Formation energy and density of states near the Fermi level of crystals of three elements from calculation

We calculated the formation energy and density of states near the Fermi level of 17 crystals of three elements with PBEsol, using VASP, and collect the results in the table below.

| crystal | structure | formation energy (eV/atom) | DOS within 0.2 eV of the Fermi level (states/eV per atom) |
|---|---|---|---|
| Ti2SiC | Pmc2_1 | -0.57 | 0.26 |
| LuYCu6 | R-3m | -0.15 | 0.53 |
| In3AgAu2 | R3m | -0.18 | 0.33 |
| CrFeTe2 | P-3m1 | 0.01 | 0.48 |
| Co6SiGe2 | P-6 | -0.23 | 1.35 |
| HgTe2I | Pmma | -0.12 | 0.42 |
| ZrNbMo2 | P2/m | 0.03 | 1.07 |
| TaSiGe | P4/mmm | -0.37 | 0.27 |
| Pt2SiGe | Pmc2_1 | -0.61 | 0.24 |
| Au5Br2Cl3 | Immm | 0.17 | 0.22 |
| Mn2Fe2N | Cmmm | -0.12 | 1.27 |
| FeCoPd | P-3m1 | 0.08 | 0.93 |
| LiAg2Sn | Heusler | -0.26 | 0.23 |
| TaMn2Al | Heusler | -0.32 | 0.77 |
| Ti3AlO6 | R3 | -2.99 | 0.59 |
| V4Mn4N | Imm2 | -0.33 | 0.98 |
| NiCu2Ir | P4mm | 0.07 | 1.04 |

Across the crystals listed, the density of states near the Fermi level gives no reliable indication of the formation energy. Among the crystals considered, Co6SiGe2 has the highest density of states near the Fermi level (1.35 states/eV per atom), whereas Au5Br2Cl3 has the lowest density of states near the Fermi level (0.22 states/eV per atom). Averaged over the 3 crystals that contain manganese, the density of states near the Fermi level is 1.01 states/eV per atom, against 0.57 states/eV per atom for the others.